This table holds density of states near the Fermi level and distance to the site's neighbours of 10 point defects in crystals that contain zirconium, each computed with r2SCAN using VASP.

| crystal | crystal structure | defect | DOS within 0.4 eV of the Fermi level (states/eV per atom) | mean distance to neighbours (Å) |
|---|---|---|---|---|
| ZrW2 | cubic Laves | 25% Sc | 0.551 | 3.20 |
| ZrTiVN3 | P3m1 | 16.7% C | 0.469 | 2.16 |
| ZrTi2N3 | Immm | 10% Mn | 0.373 | 2.23 |
| ZrHf2Ti2N5 | Imm2 | 10% C | 0.347 | 2.17 |
| Zr2HfTiSi4 | Pm | 25% Nb | 0.335 | 2.71 |
| ZrHf5N6 | P-6m2 | 16.7% B | 0.323 | 2.31 |
| ZrTa3C4 | C2/m | 8.33% W | 0.291 | 2.25 |
| ZrN | NiAs type | 5.56% P | 0.261 | 2.44 |
| ZrWN2 | P-6 | 11.1% Hf | 0.154 | 2.10 |
| ZrHfC2 | P4/mmm | P-doped, cell of 32 atoms | 0.140 | 2.47 |

Of all entries, ZrW2 with 25% Sc has the highest density of states near the Fermi level at 0.551 states/eV per atom, while P-doped ZrHfC2 has the lowest at 0.140 states/eV per atom. No clear link between the distance to the site's neighbours and the density of states near the Fermi level is visible here.